Calculated effective hole mass and effective electron mass for sheets that contain sulfur

The data set contains 7 sheets that contain sulfur. For each, the effective hole mass and effective electron mass were calculated with LDA (VWN), using FLEUR MaX-R8.1. Prior to these calculations, all structures had been relaxed using PBE+D3(BJ).

```
crystal,form,hole mass (mₑ),electron mass (mₑ)
Sb2S3,2 layers,0.9,0.14
WS2,single layer,0.4,0.31
SnSeS,4 layers,0.3,0.35
PtS2,3 layers,1.0,0.35
SnS2,2 layers,0.4,0.38
MoS2,single layer,0.6,0.46
WSeS,3 layers,0.7,0.54
```

The effective electron mass ranges from 0.14 mₑ for Sb2S3 to 0.54 mₑ for WSeS. No systematic connection between the effective electron mass and the effective hole mass is apparent in these data.